Band gap and volume per atom for a set of crystals that contain fluorine

The table lists the band gap and volume per atom of 12 crystals that contain fluorine, calculated with PBE+D3(BJ) in CP2K 2026.2.

```
crystal    structure  band gap (eV)  volume per atom (Å³)
BaAlBO3F2      P-62c           6.24                  12.4
K2ClF         P4/mmm           5.10                  26.3
BaSrCl2F2       Imma           5.65                  21.8
Rb2ClF        P4/mmm           4.67                  31.1
Rb3KCl2F2         Pm           4.68                  31.0
Rb2ClF          Pma2           4.71                  31.7
Na2ClF        P4/mmm           5.23                  18.1
Li2ClF        P4/mmm           6.79                  12.6
MgB2F8         P-3m1           7.96                  12.3
CsRbF2        P4/mmm           5.17                  25.6
Ag4AsF          R-3m           0.00                  17.2
BaCa2F6         Immm           6.84                  15.8
```

In most cases, a larger volume per atom goes with a smaller band gap. The tendency does not hold for K2ClF and Ag4AsF. The volume per atom of K2ClF is larger, 26.3 Å³ against 17.2 Å³, but its band gap, 5.10 eV, is larger than that of Ag4AsF, 0.00 eV.